Calculations with r2SCAN in GPAW give the mean nearest-neighbour distance and density of the 10 crystals that contain indium listed here. The mean atomic mass in the table is not a result of the calculations but follows directly from the chemical formula.

```
crystal              mean nearest-neighbour distance (Å)  density (g/cm³)  mean atomic mass (u)
InBN2 (P-6m2)                                       1.94             5.49                  38.4
AlIn3N4 (Pc)                                        2.02             6.29                  53.4
In2CdGeAs4 (I-42m)                                  2.52             5.54                  89.3
Al2In2SbAs3 (Amm2)                                  2.55             4.84                  78.8
Al2GaInSb2As2 (Pm)                                  2.56             4.79                  79.0
In4SbAs3 (Amm2)                                     2.67             5.57                 100.7
In6Ni2CuAg3Au3 (R3)                                 2.69            10.26                 119.0
GaIn5Sb6 (P-4m2)                                    2.79             5.63                 114.5
InMo (CsCl type)                                    2.85             9.83                 105.4
InSn (CsCl type)                                    3.25             7.33                 116.8
```

As a rule, the crystals with the higher mean atomic mass are also those whose mean nearest-neighbour distance is larger. One counterexample is In6Ni2CuAg3Au3, whose mean atomic mass of 119.0 u is higher than that of InMo (105.4 u), although its mean nearest-neighbour distance, 2.69 Å, is smaller than the 2.85 Å of InMo. Although their mean atomic mass is almost identical, at 119.0 u for In6Ni2CuAg3Au3 and 116.8 u for InSn, the two differ clearly in mean nearest-neighbour distance, with 2.69 Å and 3.25 Å. The mean nearest-neighbour distance ranges from 1.94 Å for InBN2 to 3.25 Å for InSn.